## Calculated net spin moment per atom and work function of films with (100) faces

We calculated the net spin moment per atom and work function of 12 films with (100) faces. The method was PBEsol, and the program was GPAW. The results are in the table.

| crystal | crystal structure | film | net moment per atom (μB) | work function (eV) |
|---|---|---|---|---|
| CuSnO2(100) | I4mm | 3.8 Å | 0.0 | 4.76 |
| CaCoNiP2(100) | I-4m2 | 5.7 Å | 0.0 | 4.04 |
| CeAgSb2(100) | P4/nmm | 8.7 Å | 0.1 | 4.02 |
| TiMnSi2(100) | Pmn2_1 | 7.5 Å | 0.2 | 4.49 |
| VO2(100) | rutile | 9.1 Å | 0.3 | 5.74 |
| CoNiCu2(100) | I-4m2 | 3.5 Å | 0.6 | 4.85 |
| CaMnSi(100) | P4/nmm | 7.8 Å | 0.7 | 3.26 |
| MnFeB2(100) | Pmn2_1 | 5.9 Å | 0.8 | 4.82 |
| MnP(100) | Pnma | 5.1 Å | 1.1 | 4.94 |
| Co3Cu(100) | I4/mmm | 7.0 Å | 1.3 | 4.83 |
| MnAs(100) | Pnma | 5.4 Å | 1.4 | 4.70 |
| Fe4Co(100) | – | 11 Å, Fe at the surface | 2.4 | 4.26 |

In these crystals, the work function did not follow the net spin moment per atom in any clear way.